**Maximum zone-centre phonon frequency without LO shift and elastic constant C12 for a set of crystals of space group R3m that contain tin**

This section reports maximum zone-centre phonon frequency without LO shift and elastic constant C12 of 16 crystals of space group R3m that contain tin, computed with PET-OMat-S in UPET.

| crystal | max. phonon at Γ, no LO shift (cm⁻¹) | C12 (GPa) |
|---|---|---|
| Au3Pd3Sn2 | 143.2 | 108.3 |
| AgPdPt4Sn2 | 156.0 | 149.5 |
| CdSnSb2 | 172.5 | 36.2 |
| Cr2Pt2SnSb | 177.9 | 96.0 |
| Ni3Ag3Sn2 | 190.8 | 105.7 |
| Ni4AgPdSn2 | 198.5 | 129.5 |
| CoNi4AgSn2 | 214.1 | 120.5 |
| Mg2ZnNiSn2 | 240.9 | 40.0 |
| Sc2Ni2SnTe | 244.6 | 50.4 |
| BaSnS3 | 248.6 | 105.2 |
| CaSnS3 | 294.0 | 54.1 |
| Fe3SiSn | 315.5 | 101.4 |
| Co3Sn2SeS | 414.2 | 61.5 |
| Si4Ge4SnC | 717.2 | 48.0 |
| Ge2Sn3C9 | 1201.3 | 102.2 |
| GeSnC12 | 1218.2 | 125.7 |

The highest maximum zone-centre phonon frequency without LO shift in the table belongs to GeSnC12 (1218.2 cm⁻¹), the lowest to Au3Pd3Sn2 (143.2 cm⁻¹). Within this set, the elastic constant C12 does not follow the maximum zone-centre phonon frequency without LO shift in any evident way. The 3 crystals that contain germanium have a mean maximum zone-centre phonon frequency without LO shift of 1045.6 cm⁻¹. For the others the mean is 231.6 cm⁻¹.

The results say nothing about whether every crystal listed can be produced. Some of them exist only on paper.